A look at effective hole mass and band gap across crystals that contain zirconium

So what's in the table: 12 crystals that contain zirconium, with effective hole mass and band gap for each, worked out using rev-vdW-DF2 in Quantum ESPRESSO.

\begin{tabular}{lrrr}
\hline
crystal & structure & hole mass (mₑ) & band gap (eV) \\
\hline
Zr3HfS8 & R-3m & 0.729 & 0.68 \\
ZrNCl & R-3m & 0.943 & 1.74 \\
Zr3Hf2Se3S7 & P3m1 & 0.312 & 0.40 \\
ZrSn4Se2S8 & P3m1 & 0.596 & 0.57 \\
ZrSeS & C2/m & 0.368 & 0.49 \\
ZrPtSe2S2 & Pm & 0.723 & 0.38 \\
ZrSn2S6 & P-3m1 & 0.846 & 0.89 \\
ZrHfSn2Se4S4 & P3m1 & 0.624 & 0.46 \\
ZrHf2S6 & P-3m1 & 0.709 & 0.79 \\
Zr2Se3S & Cm & 0.331 & 0.30 \\
ZrS2 & P6\_3mc & 0.765 & 0.88 \\
ZrHf2Se6 & C2/m & 0.281 & 0.30 \\
\hline
\end{tabular}

- Roughly speaking, crystals with a larger effective hole mass tend to have a larger band gap too.
- ZrPtSe2S2 and ZrSn4Se2S8 don't follow the trend. The effective hole mass of ZrPtSe2S2 is 0.723 mₑ, that of ZrSn4Se2S8 0.596 mₑ, yet ZrPtSe2S2 has the smaller band gap: 0.38 eV against 0.57 eV.
- If you split off the 7 crystals that contain selenium, their average effective hole mass is 0.462 mₑ, compared with 0.798 mₑ for the others.
- Of all the crystals listed, ZrNCl comes out with the largest effective hole mass, 0.943 mₑ, while ZrHf2Se6 has the smallest, 0.281 mₑ.